The following 7 films that contain aluminium are shown with density of states near the Fermi level and work function. The calculations used PBE+D3 and were run in CP2K. All calculations start from structures relaxed with PBE.

```
crystal	crystal structure	film	DOS within 0.2 eV of the Fermi level (states/eV per atom)	work function (eV)
MgAlAg2(110)	Heusler	4.6 Å	0.289	4.10
AlAg(100)	P2/m	3.7 Å	0.299	4.05
Al4Cu(001)	C2/m	17.8 Å	0.346	4.45
LiAl3(311)	Cu3Au type	12.1 Å	0.356	4.14
Al2Si(10-10)	CdI2 type	22.2 Å	0.382	4.35
CaAlSi(11-20)	P-6m2	6.3 Å	0.507	4.20
Lu2Al2InAs(010)	Amm2	4.2 Å	0.633	3.67
```

The work function and the density of states near the Fermi level show no clear relation here.